### Computed minimum direct gap and ionisation energy of single layers that contain selenium

Calculated minimum direct gap and ionisation energy are given here for 11 single layers that contain selenium. The method is HSE03, and the program is VASP. These calculations start from structures relaxed with PBE.

```
crystal    minimum direct gap (eV)  ionisation energy (eV)
Sn2SeS                        1.59                   4.652
HfSn3SeS7                     1.28                   7.051
Sb2Se3                        1.21                   5.497
Ge2SeS                        1.86                   4.942
PtSnSe4                       1.77                   6.006
Zr3Se5S                       1.82                   6.130
TiSn3SeS7                     1.08                   6.958
GaSe                          2.58                   6.201
HfPtSe4                       1.35                   5.609
ZrPtSe4                       1.14                   5.513
ZrSn3SeS7                     1.21                   7.024
```

Sorting the table by the minimum direct gap does not bring the ionisation energies into any clear order. The minimum direct gap ranges from 1.08 eV for TiSn3SeS7 to 2.58 eV for GaSe.